# Films with (100) faces that contain germanium: minimum direct gap, electron affinity and ionisation energy

This table holds calculated minimum direct gap, electron affinity and ionisation energy for 12 films with (100) faces that contain germanium. The method is LDA, and the program is GPAW 26.7.0.

| crystal | crystal structure | film | minimum direct gap (eV) | electron affinity (eV) | ionisation energy (eV) |
|---|---|---|---|---|---|
| SiGe2(100) | Pmn2_1 | 5.9 Å, H-capped | 1.4 | 3.370 | 4.78 |
| Si3Ge(100) | C2/m | 6.3 Å, H-capped | 1.3 | 3.670 | 4.94 |
| MgGeN2(100) | Pna2_1 | 8.2 Å | 1.5 | 3.716 | 5.12 |
| Si2GeSn(100) | Pmma | 6.0 Å, H-capped | 0.7 | 3.948 | 4.60 |
| Ge(100) | I4/mmm | 10.3 Å, H-capped | 0.6 | 3.986 | 4.61 |
| Sc2GeTe2Se2(100) | Imm2 | 8.3 Å | 0.5 | 4.331 | 4.67 |
| Si2Ge3C(100) | Imm2 | 3.6 Å | 1.1 | 4.388 | 5.20 |
| Ti2Ni2SiGe(100) | Pmn2_1 | 3.6 Å | 0.2 | 4.583 | 4.73 |
| ZnGeN2(100) | Pna2_1 | 10.8 Å | 1.1 | 4.642 | 5.75 |
| Si2GeC(100) | Pmn2_1 | 8.4 Å | 0.7 | 4.659 | 5.00 |
| GeO2(100) | rutile | 8.8 Å | 2.3 | 6.437 | 8.73 |
| HfGeO4(100) | Cmmm | 6.5 Å | 1.8 | 6.560 | 8.36 |

Crystals with a larger minimum direct gap mostly have a higher ionisation energy too. Si2GeSn(100) and Ti2Ni2SiGe(100) go against this. Si2GeSn(100) has the larger minimum direct gap, 0.7 eV to 0.2 eV, while its ionisation energy of 4.60 eV is lower than the 4.73 eV of Ti2Ni2SiGe(100). The minimum direct gap ranges from 0.2 eV for Ti2Ni2SiGe(100) up to 2.3 eV for GeO2(100).